Point defects in crystals that contain sulfur: distance to the site's neighbours and change in volume per atom

We calculated the distance to the site's neighbours and change in volume per atom of 18 point defects in crystals that contain sulfur. The method was SevenNet-l3i5, and the program was SevenNet 0.13.0.

| crystal | crystal structure | defect | mean distance to neighbours (Å) | change in volume (%) |
|---|---|---|---|---|
| SnPbTeS | R3m | As-doped, cell of 28 atoms | 3.060 | -1.337 |
| Zr2SN2 | P6_3/mmc | 12.5% As | 3.001 | 0.477 |
| Pb4TeSeS2 | P2/m | Al-doped, cell of 32 atoms | 2.839 | 0.429 |
| BaZrS3 | Pnma | 8.33% Cl | 2.720 | 0.439 |
| Hf4S7O | P1 | 7.14% Cl | 2.673 | 0.576 |
| LuSF | R-3m | 25% Zr | 2.642 | -2.550 |
| Zr2Sn2SeS7 | Cm | P-doped, cell of 24 atoms | 2.616 | 0.161 |
| CdHgS2 | Pmm2 | 8.33% As | 2.588 | 1.372 |
| LiGdSO | P4/nmm | 25% Zn, −0.5% biaxial strain in the (001) plane | 2.571 | 1.072 |
| CdCu2SnS4 | I-42m | Se-doped, cell of 32 atoms | 2.548 | 0.984 |
| SnS2 | Fd-3m | 25% Au | 2.547 | -3.399 |
| Cr4AlCuS8 | F-43m | Mn-doped, cell of 28 atoms | 2.454 | 0.430 |
| CuInS2 | I-42d | 10% Ti | 2.386 | 1.302 |
| LuVS4 | I4_1/amd | Hf-doped, cell of 36 atoms | 2.357 | 2.082 |
| CoSbS | P2_13 | P-doped, cell of 48 atoms | 2.336 | -0.268 |
| CdS | wurtzite | Ni-doped, cell of 36 atoms | 2.302 | -2.158 |
| Bi2SO2 | I4/mmm | N-doped, cell of 25 atoms | 2.270 | 1.630 |
| In2CS | R3m | Ti-doped, cell of 28 atoms | 2.045 | -1.172 |

Within this set, the change in volume per atom does not follow the distance to the site's neighbours in any evident way. The distance to the site's neighbours of As-doped SnPbTeS is the largest in this set, at 3.060 Å. At the other end, Ti-doped In2CS has a distance to the site's neighbours of 2.045 Å. Ni-doped CdS and N-doped Bi2SO2 are almost equal in distance to the site's neighbours. They are far apart in change in volume per atom: -2.158 % against 1.630 %. Their values of distance to the site's neighbours are 2.302 Å and 2.270 Å.